Crystals of space group Pmm2 that contain nitrogen: formation energy and lattice parameter a

For 13 crystals of space group Pmm2 that contain nitrogen, the table gives the formation energy and lattice parameter a as calculated with LDA in Quantum ESPRESSO 7.5. The column of mean atomic mass is derived from the formula and is not a result of the calculations.

```
crystal    mean atomic mass (u)  formation energy (eV/atom)  a (Å)
RuWN2                     78.23                     -0.0924   2.78
WMoN2                     76.95                     -0.6452   2.83
ZrWN2                     75.77                     -1.3544   2.86
TiWN2                     64.93                     -1.4712   2.75
TaNb2VN4                  59.22                     -1.5498   2.87
NbMoN2                    54.22                     -1.1775   2.82
ZrTiMo2N4                 48.38                     -1.3275   2.91
Al2In2PN3                 44.57                     -0.6341   3.39
CrMoN2                    43.99                     -0.8160   2.69
YSc2InN4                  43.71                     -1.6403   3.24
TiMoN2                    42.96                     -1.5193   2.73
YScAl2N4                  30.48                     -1.7142   3.04
Al2B2PN3                  18.57                     -0.8453   2.78
```

In this table, the formation energy and the lattice parameter a show no clear relation. Of the crystals in the table, 3 contain aluminium. Their mean lattice parameter a is 3.07 Å, against 2.85 Å for the remaining ones.